# Results for crystals that contain oxygen: net spin moment per atom and density of states near the Fermi level

The net spin moment per atom and density of states near the Fermi level shown here for 14 crystals that contain oxygen come from PBEsol calculations run in GPAW. The structures used here come from an earlier relaxation with PBE.

```
crystal                    net moment per atom (μB)  DOS within 0.2 eV of the Fermi level (states/eV per atom)
Fe3GeS4O (P-6m2)                              1.215                                                      1.107
CaFe2PbO6 (P4/mmm)                            0.712                                                      0.228
Ba2TaFeO6 (P4/mmm)                            0.425                                                      0.234
Lu2VCrO6 (P4/mmm)                             0.418                                                      0.347
SrRuO3 (I4/mcm)                               0.334                                                      0.539
SrCaRu2O6 (I-42m)                             0.330                                                      0.584
LaCoO3 (cubic perovskite)                     0.307                                                      0.875
Sr2CrO4 (I4/mmm)                              0.283                                                      0.393
Sr2RuSnO6 (P4/mmm)                            0.155                                                      0.370
Ba2RuPbO6 (C2/m)                              0.148                                                      0.392
Na2CoNiO4 (P-3m1)                             0.128                                                      0.376
MnFeBi2O6 (R3)                                0.100                                                      0.386
Co2SO (R-3m)                                  0.003                                                      1.773
BaCo2CO (Fmmm)                                0.000                                                      0.465
```

The net spin moment per atom doesn't follow the density of states near the Fermi level in any obvious pattern across this table. For the 4 crystals that contain cobalt, the mean density of states near the Fermi level comes to 0.872 states/eV per atom. The remaining crystals average 0.458 states/eV per atom. At 1.773 states/eV per atom, the density of states near the Fermi level of Co2SO is the highest density of states near the Fermi level here. The lowest density of states near the Fermi level is that of CaFe2PbO6, at 0.228 states/eV per atom.